# Electron affinity and band gap computed for a set of films that contain germanium

For this entry we calculated the electron affinity and band gap of 9 films that contain germanium, using r2SCAN as implemented in the unnamed code.

```
crystal,crystal structure,film,electron affinity (eV),band gap (eV)
GeC(10-10),wurtzite,"14.1 Å, H-capped",1.6,2.875
Ge2SnC3(010),Imm2,"20.0 Å, H-capped",2.5,1.798
LiGe2N3(110),Cmc2_1,4.8 Å,3.0,2.565
SiGe5(010),Imm2,"6.0 Å, H-capped",3.1,1.671
HfGeO4(101),I4_1/a,4.4 Å,3.2,4.146
Si3Ge(11-20),R3m,"15.5 Å, H-capped",3.6,1.042
Sc2Ge2Te4Se(010),Cm,11.5 Å,3.8,1.337
Ga2GeTe(110),I-42d,8.4 Å,4.0,0.875
ZrGeO4(010),Cmmm,10.1 Å,5.9,1.247
```

Of all the entries, ZrGeO4(010) has the largest electron affinity, at 5.9 eV, and GeC(10-10) has the smallest, at 1.6 eV. There is a rough trend in the table: a larger band gap mostly comes with a smaller electron affinity. An exception to watch for is HfGeO4(101). Its band gap of 4.146 eV is above the 1.798 eV of Ge2SnC3(010), and still its electron affinity (3.2 eV) is larger than that of Ge2SnC3(010) (2.5 eV).